**Films with (001) faces that contain tungsten, calculated mean nearest-neighbour distance and surface energy**

We calculated mean nearest-neighbour distance and surface energy for 15 films with (001) faces that contain tungsten with MACE-MPA-0, using MACE 0.3.16. The table gives the results.

```
crystal         crystal structure    film  mean nearest-neighbour distance (Å)  surface energy (J/m²)
W2Mo5(001)                   C2/m  10.3 Å                                2.643                    3.4
WSi2(001)                  I4/mmm  11.7 Å                                2.564                    2.2
W3Si5Ge(001)                   C2  13.3 Å                                2.541                    1.8
VW2(001)                     Fmmm  19.5 Å                                2.679                    3.4
W2Mo(001)                    Fmmm  13.5 Å                                2.720                    3.2
TiWO4(001)                   P2/c   7.3 Å                                1.910                    1.0
WMo2(001)                    Fmmm  13.3 Å                                2.716                    2.9
Cr2WSi6(001)                 C222   6.4 Å                                2.520                    1.8
NbW2Si6(001)                 C2/m   9.0 Å                                2.538                    2.5
W3Mo2Si10(001)               Fmmm  11.3 Å                                2.537                    2.2
W2Si3Ge(001)                 Imma  12.0 Å                                2.573                    1.9
WSiGe(001)                   Cmcm  11.6 Å                                2.584                    1.5
W3Si4Ge2(001)                C2/m  13.5 Å                                2.560                    2.5
NbW(001)                     Cmme   9.2 Å                                2.763                    2.4
ZnWO4(001)                   P2/c  10.0 Å                                1.878                    0.9
```

Where the surface energy is higher, the mean nearest-neighbour distance is mostly larger as well. The trend does not hold for NbW2Si6(001) and WSiGe(001). With 2.5 J/m² against 1.5 J/m², the surface energy of NbW2Si6(001) is higher, while its mean nearest-neighbour distance, 2.538 Å against 2.584 Å, is smaller.